Crystals that contain germanium: band gap and Young's modulus

The table below covers 9 crystals that contain germanium. For each one it gives the band gap and Young's modulus as I computed them with LDA in VASP 6.6.1.

```
crystal        structure  band gap (eV)  Young's modulus (GPa)
Ge3As4             P-43m            0.0                  82.95
GeSn            wurtzite            0.0                  84.22
SiGeSn2             Pmm2            0.0                  84.75
AlNi4Ge3           Im-3m            0.0                  95.61
LiAlGe      half-Heusler            0.0                 126.76
Ge2SeS            P4/mmm            0.0                 128.35
SiGe            wurtzite            0.3                 144.02
ZrGe2SnO6         P4/mmm            1.6                 197.95
ZrTiNi2Ge2         P-4m2            0.7                 230.27
```

I get the highest Young's modulus for ZrTiNi2Ge2, 230.27 GPa, and the lowest Young's modulus for Ge3As4, 82.95 GPa. In general, the band gap and the Young's modulus go up together here. Where the band gap is larger, the Young's modulus tends to be higher too. It doesn't hold for every pair. For ZrGe2SnO6 I get a band gap of 1.6 eV and a Young's modulus of 197.95 GPa, for ZrTiNi2Ge2 a band gap of 0.7 eV and a Young's modulus of 230.27 GPa, so ZrGe2SnO6 has the larger band gap but its Young's modulus is lower.